Computed elastic constant C44, formation energy and Poisson's ratio for crystals that contain germanium

This table collects calculated elastic constant C44, formation energy and Poisson's ratio for 13 crystals that contain germanium, obtained with PBE in GPAW.

| crystal | C44 (GPa) | formation energy (eV/atom) | Poisson's ratio |
|---|---|---|---|
| Li2AlGaGe2 (R3m) | 41.30 | −0.279 | 0.17 |
| Ge3TeS2 (P-3m1) | 60.53 | −0.148 | 0.20 |
| GeTe (R3m) | 26.23 | −0.097 | 0.20 |
| BeGeAs2 (I-42d) | 62.28 | −0.180 | 0.20 |
| Si7Ge5 (P3m1) | 44.26 | 0.040 | 0.21 |
| Si3Ge (P3m1) | 46.28 | 0.032 | 0.21 |
| Ge2SnTeSe2 (P3m1) | 23.53 | −0.238 | 0.23 |
| GeSn2Te2Se (P3m1) | 21.84 | −0.254 | 0.24 |
| ZnGeAs2 (I-42d) | 47.84 | −0.166 | 0.24 |
| HfNiGe (half-Heusler) | 86.22 | −0.743 | 0.26 |
| GeSn (P3m1) | 23.17 | 0.077 | 0.27 |
| Mg2GeO4 (P-3m1) | 59.28 | −2.254 | 0.27 |
| TaNbGe2 (P4/mmm) | 25.53 | 0.002 | 0.33 |

The elastic constant C44 and the Poisson's ratio appear unrelated across these crystals. The values of Poisson's ratio span from 0.33 for TaNbGe2 down to 0.17 for Li2AlGaGe2.